# Calculation results for point defects in crystals that contain zinc, maximum shift of a host atom, defect formation energy and gap between filled and empty levels

Below are 8 point defects in crystals that contain zinc. For each, the maximum shift of a host atom, defect formation energy and gap between filled and empty levels were calculated. The calculations used PBE in Quantum ESPRESSO 7.5.

```json
[
  {"crystal": "MgZn3Cd2O6", "crystal structure": "P3m1", "defect": "Zn interstitial, cell of 37 atoms", "max. shift of a host atom (Å)": 0.3, "defect formation energy (eV)": 1.729, "gap between filled and empty levels (eV)": 0.000},
  {"crystal": "ZnCdSeS", "crystal structure": "P3m1", "defect": "Cd interstitial, +1% biaxial strain in the (0001) plane, cell of 37 atoms", "max. shift of a host atom (Å)": 0.2, "defect formation energy (eV)": 2.272, "gap between filled and empty levels (eV)": 0.479},
  {"crystal": "MgZnO2", "crystal structure": "R-3m", "defect": "O interstitial, −1.6% biaxial strain in the (0001) plane, cell of 29 atoms", "max. shift of a host atom (Å)": 0.6, "defect formation energy (eV)": 2.435, "gap between filled and empty levels (eV)": 2.640},
  {"crystal": "Zn2CdS3", "crystal structure": "P3m1", "defect": "S vacancy (site 6 of 6), cell of 35 atoms", "max. shift of a host atom (Å)": 0.8, "defect formation energy (eV)": 3.084, "gap between filled and empty levels (eV)": 1.342},
  {"crystal": "Mg2Zn3CdO6", "crystal structure": "Cm", "defect": "Cd-on-Mg antisite (site 1 of 2), cell of 24 atoms", "max. shift of a host atom (Å)": 0.2, "defect formation energy (eV)": 3.530, "gap between filled and empty levels (eV)": 0.655},
  {"crystal": "Mg2ZnCdO4", "crystal structure": "P4/mmm", "defect": "O vacancy (next to 2 Cd and 4 Mg), cell of 31 atoms", "max. shift of a host atom (Å)": 0.7, "defect formation energy (eV)": 3.755, "gap between filled and empty levels (eV)": 1.191},
  {"crystal": "ZnSe", "crystal structure": "wurtzite", "defect": "Zn interstitial, cell of 37 atoms", "max. shift of a host atom (Å)": 0.1, "defect formation energy (eV)": 3.795, "gap between filled and empty levels (eV)": 0.000},
  {"crystal": "CaZnF4", "crystal structure": "I4_1/a", "defect": "F vacancy, cell of 23 atoms", "max. shift of a host atom (Å)": 0.3, "defect formation energy (eV)": 5.457, "gap between filled and empty levels (eV)": 0.296}
]
```

Sorting by the defect formation energy does not sort the maximum shift of a host atom in any clear way. The defect formation energy is almost equal for the O vacancy in Mg2ZnCdO4 (3.755 eV) and the Zn interstitial in ZnSe (3.795 eV). The maximum shift of a host atom is not: 0.7 Å for the O vacancy in Mg2ZnCdO4, 0.1 Å for the Zn interstitial in ZnSe. The defect formation energy ranges from 1.729 eV for the Zn interstitial in MgZn3Cd2O6 to 5.457 eV for the F vacancy in CaZnF4.

Each defect is neutral. Its energy assumes that atoms go to or come from the pure elements.